### Computed shear modulus, elastic constant C11, density and Poisson's ratio for crystals of three elements

The table below lists the shear modulus, elastic constant C11, density and Poisson's ratio of 10 crystals of three elements, all calculated with PET-OMAD-S in UPET 0.3.1.

```
crystal,structure,shear modulus (GPa),C11 (GPa),density (g/cm³),Poisson's ratio
Mg3Sb2P4,P-43m,7.34,71.5,3.25,0.434
Zn3HgTe4,P3m1,18.46,69.8,6.36,0.322
Hf2SN2,P6_3/mmc,75.96,295.1,9.97,0.310
HfTiGe2,R-3m,52.46,183.0,8.58,0.302
SrOs4Sb12,Im-3,42.87,173.1,9.45,0.299
Ta5NbC3,P31m,104.94,409.7,13.99,0.297
GaInSb2,I-42d,21.87,63.7,5.66,0.289
BaRu2As2,I4/mmm,38.88,158.7,7.81,0.284
ZrTiN2,R-3m,135.37,411.9,6.58,0.265
K5Ca2Bi3,I4/mmm,9.72,28.7,3.74,0.247
```

The highest elastic constant C11 in the table belongs to ZrTiN2 (411.9 GPa). The lowest elastic constant C11 belongs to K5Ca2Bi3 (28.7 GPa). There is a general tendency for the shear modulus to be higher in crystals whose elastic constant C11 is higher. Exceptions exist. For Mg3Sb2P4, the elastic constant C11 is 71.5 GPa and the shear modulus 7.34 GPa, for GaInSb2 they are 63.7 GPa and 21.87 GPa, so the elastic constant C11 of Mg3Sb2P4 is higher while its shear modulus is lower.